For 8 crystals of space group P3m1 that contain sulfur, we worked out the lattice parameter a, shear modulus, elastic constant C44 and Debye temperature. The method was SevenNet-l3i5, and the program was SevenNet. The table shows the values.

```
crystal      a (Å)  shear modulus (GPa)  C44 (GPa)  elastic Debye temperature (K)
MgCd2Hg3S6  4.2012                14.90         13                            186
MgZn2S3     3.9088                24.95         21                            333
MnCd4S5     4.1651                14.18         12                            207
MgZnCdS3    4.0171                18.95         16                            271
MgHg2S3     4.1810                14.88         13                            185
Mg2SeS      4.1412                17.69         16                            295
Zn2Cd2SeS3  4.0524                17.26         15                            225
MgCd2S3     4.1459                15.83         14                            234
```

There is a trend in the table. Crystals with a higher elastic constant C44 tend to have a higher Debye temperature. MgHg2S3 and MnCd4S5 go against this trend. The elastic constant C44 of MgHg2S3 is higher (13 GPa against 12 GPa). But its Debye temperature is lower (185 K against 207 K).

The mean Debye temperature is 276 K for the 3 crystals that contain zinc. It is 221 K for the other crystals. In the series MgZn2S3 333 K, MgCd2S3 234 K, MgHg2S3 185 K, one element moves down its group. The Debye temperature goes down every time. The highest Debye temperature belongs to MgZn2S3, with 333 K. The lowest Debye temperature belongs to MgHg2S3, with 185 K.